**Comparison of point defects in crystals that contain oxygen by defect formation energy, outward shift of the neighbours and gap between filled and empty levels**

The 10 point defects in crystals that contain oxygen in the table were treated with r2SCAN in the unnamed plane-wave code, and their defect formation energy, outward shift of the neighbours and gap between filled and empty levels are given as calculated.

\begin{tabular}{lrrrrr}
\hline
crystal & crystal structure & defect & defect formation energy (eV) & mean outward shift of neighbours (Å) & gap between filled and empty levels (eV) \\
\hline
ZnO & wurtzite & O vacancy, cell of 35 atoms & 0.9 & -0.20 & 2.040 \\
CaHf2PbO6 & Imm2 & Ca-on-Pb antisite, cell of 40 atoms & -4.4 & -0.12 & 4.014 \\
Y3Sc2Al3O12 & Ia-3d & Sc-on-Y antisite, cell of 80 atoms & 1.0 & -0.07 & 4.608 \\
CsAgO & I4/mmm & O vacancy, cell of 35 atoms & 2.9 & -0.04 & 1.571 \\
ZnHgO2 & P3m1 & O vacancy (4-fold site), cell of 35 atoms & 2.5 & -0.01 & 0.607 \\
LiNbO2 & P6\_3/mmc & Li-on-Nb antisite, cell of 32 atoms & 2.2 & 0.00 & 0.000 \\
W4S3O5 & – & S vacancy (site 1 of 2), sheet, cell of 35 atoms & 2.6 & 0.00 & 0.950 \\
AlGaO3 & R32 & Ga-on-Al antisite, cell of 40 atoms & 3.1 & 0.05 & 4.847 \\
Sr2ZrTiO6 & I4/m & Sr vacancy, cell of 39 atoms & 9.6 & 0.12 & 0.000 \\
Ba3Nb2ZnO9 & P-3m1 & Nb vacancy, cell of 29 atoms & 16.8 & 0.24 & 0.000 \\
\hline
\end{tabular}

- The outward shift of the neighbours ranges from -0.20 Å for the O vacancy in ZnO to 0.24 Å for the Nb vacancy in Ba3Nb2ZnO9.
- Ordered by outward shift of the neighbours, the crystals fall roughly into the same order of defect formation energy.
- Compared with the O vacancy in CsAgO, the Li-on-Nb antisite in LiNbO2 has a larger outward shift of the neighbours (0.00 Å against -0.04 Å) but a lower defect formation energy (2.2 eV against 2.9 eV), contrary to the trend.

All defects are taken as neutral, with energies for atoms exchanged with the pure elements.